Mean nearest-neighbour distance, minimum direct gap and density for a set of crystals that contain aluminium

For 10 crystals that contain aluminium, the mean nearest-neighbour distance, minimum direct gap and density given below were obtained from PBEsol calculations carried out in the unnamed code. The mean atomic mass is included for reference. It is derived from the formula rather than from the calculations.

```
crystal       structure  mean nearest-neighbour distance (Å)  mean atomic mass (u)  minimum direct gap (eV)  density (g/cm³)
Al2O3              R-3c                                1.861                 20.39                      6.0              4.0
AlN           rock salt                                2.023                 20.49                      5.6              4.1
LiAlO2         P4_12_12                                1.806                 16.48                      4.6              2.6
AlN            wurtzite                                1.892                 20.49                      4.1              3.3
BaZrAl2O6           R32                                1.990                 37.85                      3.1              5.9
AlAs        zinc blende                                2.457                 50.95                      1.9              3.7
AlAgS2         P6_3/mmc                                2.347                 49.74                      1.8              4.3
AlAs           wurtzite                                2.455                 50.95                      1.7              3.7
Li3AlGa2O6           Cm                                1.797                 23.60                      1.2              3.7
AlInAs2            P3m1                                2.520                 72.91                      0.3              4.8
```

With 2.520 Å, AlInAs2 has the largest mean nearest-neighbour distance of all entries, whereas the mean nearest-neighbour distance of Li3AlGa2O6, 1.797 Å, is the smallest. A larger mean nearest-neighbour distance is, for most entries, accompanied by a higher mean atomic mass. Compared with Li3AlGa2O6, Al2O3 combines a larger mean nearest-neighbour distance (1.861 Å versus 1.797 Å) with a lower mean atomic mass (20.39 u versus 23.60 u), contrary to the tendency stated above.